## Band gaps, crystals that contain oxygen

Band gaps of 13 crystals that contain oxygen, from rMGGAC calculations in VASP. Crystal structures relaxed with r2SCAN before these calculations. The mean atomic mass is not calculated but taken from the formula.

```
crystal            mean atomic mass (u)  band gap (eV)
Be4S3O (P-43m)                     18.5           3.29
Mg3ZnO4 (P-43m)                    25.3           3.49
VO2 (rutile)                       27.6           0.00
Zr2SiGeO8 (I-4m2)                  34.3           5.41
Ca2Nb2O7 (C2/m)                    34.4           4.68
ZnGeO3 (R-3)                       37.2           3.39
Be4Te3O (P-43m)                    54.4           0.38
Ba2GeO4 (I4/mmm)                   58.8           3.64
Ba2ZrO4 (I4/mmm)                   61.4           3.74
YBiO3 (P-3m1)                      69.2           2.59
HfO2 (Pnma)                        70.2           4.04
Ba2PbO4 (I4/mmm)                   78.0           2.19
LaBiO3 (P-3m1)                     79.2           2.85
```

Of all entries, Zr2SiGeO8 has the largest band gap and VO2 the smallest band gap, with 5.41 eV and 0.00 eV. No clear link between band gap and mean atomic mass appears here. Averaged over the 3 crystals that contain germanium, band gap is 4.15 eV. The remaining crystals average 2.73 eV.